Here are the work function, density of states near the Fermi level and mean nearest-neighbour distance of 7 films with (001) faces. None of these values is taken from experiment: each comes from my own PBE calculation in VASP 6.6.1.

```
crystal,crystal structure,film,work function (eV),DOS within 0.2 eV of the Fermi level (states/eV per atom),mean nearest-neighbour distance (Å)
CaAg(001),Cmcm,9.4 Å,3.15,0.58,2.9991
HfVPb(001),–,"7 Å, Pb at the surface",3.65,1.47,2.8263
HfC(001),rock salt,20.9 Å,4.07,0.11,2.2881
AlNi2Sn(001),–,"10 Å, Sn at the surface",4.13,0.54,2.4868
Al2Cu(001),C2/m,18.0 Å,4.13,0.35,2.6199
Al3Ag2(001),C2/m,5.0 Å,4.25,0.44,2.6797
AlAs(001),rock salt,13.3 Å,4.69,0.41,2.5966
```

In this table HfVPb(001) has the highest density of states near the Fermi level, 1.47 states/eV per atom, and HfC(001) the lowest, 0.11 states/eV per atom. Crystals with a higher density of states near the Fermi level mostly have a larger mean nearest-neighbour distance as well. Not every pair follows this. For AlNi2Sn(001) the density of states near the Fermi level is 0.54 states/eV per atom and for Al2Cu(001) it is 0.35 states/eV per atom, so AlNi2Sn(001) has the higher density of states near the Fermi level, yet the mean nearest-neighbour distance of AlNi2Sn(001), 2.4868 Å, is smaller than that of Al2Cu(001), 2.6199 Å.